# Computed band gaps for a set of crystals of two elements

Calculations with LDA in ABINIT 10.8.3 give the band gaps of the 8 crystals of two elements listed below. Before these calculations, all structures were relaxed with a different method, PBEsol. No calculation enters the mean atomic mass, which is fixed by the formula of each crystal.

```
crystal	mean atomic mass (u)	band gap (eV)
WN (P6_3mc)	98.92	0.000
SnC (P6_3mc)	65.36	0.935
ZrO2 (fluorite)	41.07	3.295
Al3Pt2 (P-3m1)	94.22	0.000
HfN (NiAs type)	96.25	0.000
AlF3 (R-3c)	20.99	7.657
HfO2 (Pbcn)	70.16	4.633
GeSe (rock salt)	75.80	0.000
```

The band gap and the mean atomic mass tend to move in opposite directions: a larger band gap usually comes with a lower mean atomic mass. The tendency does not hold for HfO2 and SnC. The band gap of HfO2 is larger (4.633 eV against 0.935 eV), but its mean atomic mass is higher (70.16 u against 65.36 u).

LDA usually underestimates band gaps compared with measurement.